## Results for films that contain silicon: density of states near the Fermi level, mean nearest-neighbour distance and work function

We calculated the density of states near the Fermi level, mean nearest-neighbour distance and work function of 17 films that contain silicon. The calculations used PBEsol and were run in Quantum ESPRESSO.

\begin{tabular}{lrrrrr}
\hline
crystal & crystal structure & film & DOS within 0.2 eV of the Fermi level (states/eV per atom) & mean nearest-neighbour distance (Å) & work function (eV) \\
\hline
WSiC2(11-20) & P3m1 & 9.3 Å & 0.3 & 1.894 & 4.621 \\
Si3C(11-20) & P3m1 & 10.1 Å & 0.2 & 1.995 & 4.670 \\
CoNi2Si3(001) & – & 8 Å, Co at the surface & 0.4 & 2.243 & 4.577 \\
Co2NiSi6(10-10) & P-3m1 & 13.1 Å & 0.4 & 2.271 & 4.941 \\
NiSi(010) & Pmmn & 4.9 Å & 0.5 & 2.296 & 4.718 \\
PtIrSi2(010) & P2\_1/m & 5.3 Å & 0.4 & 2.350 & 4.898 \\
TiIrSi2(010) & P2\_1/m & 6.0 Å & 0.7 & 2.405 & 4.715 \\
PtSi(010) & Pnma & 3.6 Å & 0.6 & 2.418 & 5.065 \\
TiWSi2(100) & Pmn2\_1 & 6.0 Å & 0.7 & 2.443 & 4.544 \\
HfTiSi2(100) & – & 7 Å, Ti at the surface & 0.6 & 2.479 & 3.836 \\
TiSi(110) & rock salt & 10.7 Å & 0.8 & 2.492 & 4.484 \\
Ta2V3Si(10-10) & P6\_3/mmc & 12.7 Å & 1.0 & 2.512 & 4.388 \\
ZrTiSiGe(010) & P2\_1/m & 7.4 Å & 0.7 & 2.543 & 3.761 \\
Ti2SiGe(010) & C2/m & 5.5 Å & 0.9 & 2.587 & 4.122 \\
HfTaSi(010) & Ima2 & 6.3 Å & 1.0 & 2.590 & 3.524 \\
ZrSi(010) & Cmcm & 9.9 Å & 0.9 & 2.639 & 3.248 \\
BaSi2(11-20) & P6/mmm & 6.2 Å & 0.5 & 2.734 & 3.283 \\
\hline
\end{tabular}

Of all crystals in the table, PtSi(010) has the largest work function and ZrSi(010) the smallest. In general, a larger work function goes with a smaller mean nearest-neighbour distance. PtSi(010) and WSiC2(11-20) go against this. PtSi(010) has a larger work function (5.065 eV against 4.621 eV), yet its mean nearest-neighbour distance is larger (2.418 Å against 1.894 Å). Of the crystals in the table, 3 contain nickel. They average 4.745 eV in work function. The remaining crystals average 4.226 eV.